Listed are 11 crystals that contain silicon together with their density of states near the Fermi level and mean nearest-neighbour distance. The values were calculated in GPAW 26.7.0 with PBEsol. No calculation enters the mean atomic mass, which is determined by the formula of each crystal.

| crystal | structure | DOS within 0.2 eV of the Fermi level (states/eV per atom) | mean atomic mass (u) | mean nearest-neighbour distance (Å) |
|---|---|---|---|---|
| Si7C | Amm2 | 0.11 | 26.1 | 2.1406 |
| MnCrSi2 | Pmn2_1 | 0.74 | 40.8 | 2.3047 |
| NiRuSi2 | P4/mmm | 0.34 | 54.0 | 2.4591 |
| TiCo2IrSi4 | Pm | 0.71 | 58.8 | 2.4017 |
| NbCoSi | P-62m | 0.86 | 60.0 | 2.4258 |
| Ni2PdPtSi4 | Pm | 0.24 | 66.4 | 2.3251 |
| HfMoSiN | R3m | 0.76 | 79.1 | 2.2666 |
| WMoSi2Ge2 | Cm | 0.14 | 80.2 | 2.6141 |
| TaSiGe | C2 | 0.39 | 93.9 | 2.5994 |
| HfTa3Si2Ge2 | Pm | 0.55 | 115.3 | 2.5518 |
| LaPt2Si | R-3m | 0.44 | 139.3 | 2.6597 |

The values of the density of states near the Fermi level and of the mean nearest-neighbour distance appear largely unrelated in the present selection. Among the crystals listed, NbCoSi has the highest density of states near the Fermi level, at 0.86 states/eV per atom, and Si7C the lowest, at 0.11 states/eV per atom.